**Numerical experiment: distance to the site's neighbours and substitution energy of niobium-doped crystals**

In this experiment 11 niobium-doped crystals were calculated with PBE in VASP 6.6.1, and their distance to the site's neighbours and substitution energy are set out below.

| crystal | crystal structure | defect | mean distance to neighbours (Å) | substitution energy (eV) |
|---|---|---|---|---|
| MoN | P6_3/mmc | Nb-doped, cell of 32 atoms | 2.23 | −1.439 |
| WSiC2 | P6_3mc | Nb-doped, cell of 32 atoms | 2.13 | −0.766 |
| MoP2 | P6_3/mmc | Nb-doped, cell of 24 atoms | 2.47 | −0.195 |
| WO3 | P-42_1m | Nb-doped, cell of 32 atoms | 1.99 | −0.004 |
| TaVC2 | R-3m | Nb-doped, cell of 28 atoms | 2.21 | 0.081 |
| TiTaC2 | P4/mmm | Nb-doped, cell of 32 atoms | 2.21 | 0.174 |
| TiAl | P-3m1 | Nb-doped, cell of 36 atoms | 2.90 | 0.348 |
| ZrHf3C4 | R-3m | Nb-doped, cell of 32 atoms | 2.29 | 0.576 |
| TiSiC2 | P3m1 | Nb-doped, cell of 36 atoms | 2.05 | 0.929 |
| TiSiO4 | Cmmm | Nb-doped, cell of 24 atoms | 1.99 | 1.278 |
| LaSbTe | Cmme | Nb-doped, +0.8% biaxial strain in the (110) plane, cell of 24 atoms | 3.22 | 3.413 |

Dividing the table by whether the crystals contain silicon gives a mean distance to the site's neighbours of 2.06 Å for the 3 that do and 2.44 Å for those that do not. As far as this table goes, the distance to the site's neighbours does not follow the substitution energy in any clear way. The defects considered carry no charge. Their energies are stated for atoms exchanged with the pure elements.